# Calculated formation energy, Debye temperature, longitudinal speed of sound and bulk modulus for crystals of space group R-3m

We ran PBEsol calculations in Quantum ESPRESSO 7.5 on 13 crystals of space group R-3m, and the table shows the resulting formation energy, Debye temperature, longitudinal speed of sound and bulk modulus.

```
crystal    formation energy (eV/atom)  elastic Debye temperature (K)  longitudinal speed of sound (km/s)  bulk modulus (GPa)
Ba2CuClO2                     -2.1589                         209.54                                 3.9                48.4
NaPt2S3                       -0.6448                         191.74                                 3.0                40.0
YPt3B                         -0.7464                         233.30                                 4.2               193.7
Pb2SeS                        -0.5495                         218.17                                 3.5                56.9
Y2HfB6                        -0.7495                         765.32                                 8.1               200.1
Hf2VB6                        -0.9169                         779.46                                 7.8               267.8
SiSn                           0.2232                         234.85                                 4.2                53.8
NaHF2                         -2.2894                         327.93                                 4.7                33.5
Zr2PC                         -1.1678                         585.32                                 7.5               183.0
CdCN2                          0.0537                         319.44                                 5.2                97.8
KBiS2                         -0.8380                         248.62                                 3.9                41.7
TaV2B6                        -0.7476                         889.67                                 8.9               302.3
Ta2MoB6                       -0.5824                         674.95                                 7.3               316.6
```

The formation energy ranges from -2.2894 eV/atom for NaHF2 up to 0.2232 eV/atom for SiSn. Knowing the Debye temperature of a crystal here does not tell you much about its formation energy, since the two are not related in any obvious way.